For 12 crystals that contain silicon, the Fermi velocity and density of states near the Fermi level were calculated with LAK. The calculations were done in VASP 6.6.1. The table shows the results. The mean atomic mass depends only on the chemical formula. It is therefore not a calculated property.

| crystal | structure | mean Fermi velocity (×10⁵ m/s) | mean atomic mass (u) | DOS within 0.2 eV of the Fermi level (states/eV per atom) |
|---|---|---|---|---|
| YSi2 | P6/mmm | 7.59 | 48 | 0.54 |
| TiNbSi2 | R-3m | 3.98 | 49 | 0.57 |
| NbNiSi | half-Heusler | 3.19 | 60 | 0.87 |
| IrRuSiGe | P4mm | 5.47 | 99 | 0.42 |
| HfTaSiC | R3m | 4.21 | 100 | 0.63 |
| TaSi2 | I4/mmm | 8.58 | 79 | 0.25 |
| Mn3Si | Cu3Au type | 3.40 | 48 | 1.01 |
| Hf2SiGe | Pmmm | 5.58 | 114 | 0.39 |
| CoRuSiGe | P4mm | 2.92 | 65 | 0.53 |
| CaSi2 | P6/mmm | 7.22 | 32 | 0.46 |
| ZrTiSi2 | P2/m | 3.93 | 49 | 0.47 |
| Fe3Si | Cu3Au type | 6.03 | 49 | 0.33 |

The columns for Fermi velocity and density of states near the Fermi level show a trend. The density of states near the Fermi level mostly decreases as the Fermi velocity increases. The trend does not hold for YSi2 and IrRuSiGe. YSi2 has a Fermi velocity of 7.59 ×10⁵ m/s, while IrRuSiGe has 5.47 ×10⁵ m/s. However, YSi2 has a density of states near the Fermi level of 0.54 states/eV per atom, which is higher than the 0.42 states/eV per atom of IrRuSiGe. Mn3Si has a density of states near the Fermi level of 1.01 states/eV per atom. This is the highest density of states near the Fermi level in the table. TaSi2 has the lowest density of states near the Fermi level, at 0.25 states/eV per atom.